### Mean nearest-neighbour distance, net spin moment per atom, band gap and density for a set of crystals that contain thallium

We report calculated mean nearest-neighbour distance, net spin moment per atom, band gap and density for 7 crystals that contain thallium. Calculations used PBE in VASP.

| crystal | mean nearest-neighbour distance (Å) | net moment per atom (μB) | band gap (eV) | density (g/cm³) |
|---|---|---|---|---|
| Nd2Zn3Tl3 (Pmmm) | 3.21 | 0.94 | 0.000 | 9.11 |
| Cr2TlCo (Heusler) | 2.73 | 1.89 | 0.000 | 9.76 |
| TlFe3Te3 (P6_3/m) | 2.71 | 0.88 | 0.000 | 7.61 |
| VTl2CS (P-6m2) | 2.50 | 0.19 | 0.000 | 8.15 |
| La3V3Tl2C2 (P-4m2) | 2.46 | 0.57 | 0.000 | 7.80 |
| TlFe3S3 (P6_3/m) | 2.43 | 0.86 | 0.000 | 5.81 |
| KTl2MoF6 (Fm-3m) | 2.35 | 0.30 | 0.499 | 5.61 |

The density of Cr2TlCo, 9.76 g/cm³, is the maximum of the set. The minimum, 5.61 g/cm³, belongs to KTl2MoF6. Crystals with a larger mean nearest-neighbour distance tend to have a higher density. For Nd2Zn3Tl3 and Cr2TlCo the trend does not hold: Nd2Zn3Tl3 has the larger mean nearest-neighbour distance (3.21 Å, 2.73 Å for Cr2TlCo), and its density of 9.11 g/cm³ is lower than the 9.76 g/cm³ of Cr2TlCo.

PBE typically gives volumes slightly larger than measured, and hence densities slightly too low.